For 8 crystals of two elements I computed density of states near the Fermi level and Fermi velocity at the PBE level in GPAW 26.7.0. The table gives the values. For the structures, I used those obtained earlier by relaxation with LDA. The mean atomic mass is not a result of the calculations. It follows directly from the formula.

| crystal | DOS within 0.2 eV of the Fermi level (states/eV per atom) | mean Fermi velocity (×10⁵ m/s) | mean atomic mass (u) |
|---|---|---|---|
| MoAs (NiAs type) | 0.498 | 5.339 | 85 |
| NbAs (rock salt) | 0.836 | 5.575 | 84 |
| BiSb (zinc blende) | 0.510 | 5.608 | 165 |
| MoP (NiAs type) | 0.422 | 6.078 | 63 |
| GeC (rock salt) | 0.398 | 6.869 | 42 |
| PbC (NiAs type) | 0.472 | 6.997 | 110 |
| MoN (NiAs type) | 0.465 | 7.085 | 55 |
| Mg3Cd (Cu3Au type) | 0.399 | 10.567 | 46 |

- I find the highest density of states near the Fermi level for NbAs (0.836 states/eV per atom) and the lowest for GeC (0.398 states/eV per atom).
- Sorting by mean atomic mass shows a tendency: the crystals with a higher mean atomic mass mostly have a higher density of states near the Fermi level.
- An exception is PbC: its mean atomic mass (110 u) is higher than that of NbAs (84 u), yet its density of states near the Fermi level (0.472 states/eV per atom) is lower than that of NbAs (0.836 states/eV per atom).
- MoAs and NbAs have nearly the same mean atomic mass (85 u and 84 u), but clearly different densities of states near the Fermi level: 0.498 states/eV per atom and 0.836 states/eV per atom.